The table below lists the maximum zone-centre phonon frequency without LO shift and lattice parameter c of 8 crystals of space group I-42m that contain arsenic, calculated at the PET-OMat-S level with UPET.

```
crystal,"max. phonon at Γ, no LO shift (cm⁻¹)",c (Å)
Au3AsSe4,173,11.849
Ag3AsSe4,228,11.741
Ga3AlAs4,343,11.501
Al4As3P,395,11.346
BeAl2SiAs4,506,11.159
Al2GaAsN4,622,9.222
B4AsP3,783,9.218
AlFe6AsN2,601,7.745
```

Crystals whose lattice parameter c is larger mostly show a lower maximum zone-centre phonon frequency without LO shift. Al2GaAsN4 and AlFe6AsN2 are an exception: the lattice parameter c of Al2GaAsN4 is larger (9.222 Å against 7.745 Å), but its maximum zone-centre phonon frequency without LO shift of 622 cm⁻¹ is higher than that of AlFe6AsN2 (601 cm⁻¹). For maximum zone-centre phonon frequency without LO shift, the extremes are B4AsP3 at 783 cm⁻¹ and Au3AsSe4 at 173 cm⁻¹, the former being the highest and the latter the lowest in the table.